This page collects calculated band gaps for 10 crystals that contain potassium. The calculations used LDA in GPAW 26.7.0. Before these calculations, all structures had been relaxed with PBE. The mean atomic mass follows directly from each formula.

| crystal | mean atomic mass (u) | band gap (eV) |
|---|---|---|
| KAlF4 (I-4m2) | 24 | 6.08 |
| K2WCl2F4 (P4/mmm) | 45 | 0.00 |
| KMoAsCl2 (P-6m2) | 56 | 0.00 |
| K2TaNbO6 (R3m) | 45 | 2.18 |
| KZr2BiSe6 (P4/mmm) | 90 | 0.00 |
| CsKCr4As4 (C2/m) | 68 | 0.00 |
| KTaSO2 (P4/mmm) | 57 | 0.67 |
| K2Si2Sn2O7 (P-3m1) | 37 | 2.69 |
| KMg2Zn2AsO3 (Amm2) | 38 | 0.36 |
| KScHf2O6 (P4/mmm) | 54 | 1.71 |

The 3 crystals that contain arsenic have a mean band gap of 0.12 eV. The others average 1.90 eV. Where the mean atomic mass is higher, the band gap is usually smaller. KTaSO2 breaks the pattern when set beside K2WCl2F4. Its mean atomic mass is higher (57 u against 45 u). Its band gap, however, is larger (0.67 eV against 0.00 eV). KScHf2O6 and KMg2Zn2AsO3 are another exception. KScHf2O6 has the higher mean atomic mass, with 54 u against 38 u. Yet its band gap is larger, with 1.71 eV against 0.36 eV. LDA usually underestimates band gaps relative to measurements.